Net spin moment per atom and density of states near the Fermi level calculated for sheets that contain tellurium

For 12 sheets that contain tellurium, the net spin moment per atom and density of states near the Fermi level were computed at the PBE+D3(BJ) level with GPAW 26.7.0. The results are collected in the table.

\begin{tabular}{lrrr}
\hline
crystal & form & net moment per atom (μB) & DOS within 0.2 eV of the Fermi level (states/eV per atom) \\
\hline
VMn2SbTe5 & 2 layers & 1.268 & 0.64 \\
Fe2TeSe & 3 layers & 0.936 & 0.63 \\
FeTe & 2 layers & 1.023 & 0.58 \\
ZrHfVTe6 & single layer & 0.188 & 0.55 \\
ZrVTe2Se2 & single layer & 0.231 & 0.53 \\
MnFeTeSe & 2 layers & 0.928 & 0.53 \\
Mn4TeSe3 & single layer & 0.699 & 0.52 \\
TaVTe4 & single layer & 0.256 & 0.51 \\
VPtTe2Se2 & single layer & 0.144 & 0.48 \\
VAlTe2Se2 & single layer & 0.146 & 0.47 \\
VFeTe2S2 & 2 layers & 0.163 & 0.42 \\
NbFeTe3 & 2 layers & 0.382 & 0.42 \\
\hline
\end{tabular}

Crystals with a higher density of states near the Fermi level tend to have a larger net spin moment per atom as well. This tendency is not followed by ZrHfVTe6 and Mn4TeSe3. Although ZrHfVTe6 has the higher density of states near the Fermi level (0.55 states/eV per atom against 0.52 states/eV per atom), its net spin moment per atom is smaller (0.188 μB against 0.699 μB). The mean net spin moment per atom amounts to 0.965 μB among the 3 crystals that contain manganese and to 0.385 μB among the rest. The largest net spin moment per atom in the table is found for VMn2SbTe5 (1.268 μB), the smallest for VPtTe2Se2 (0.144 μB).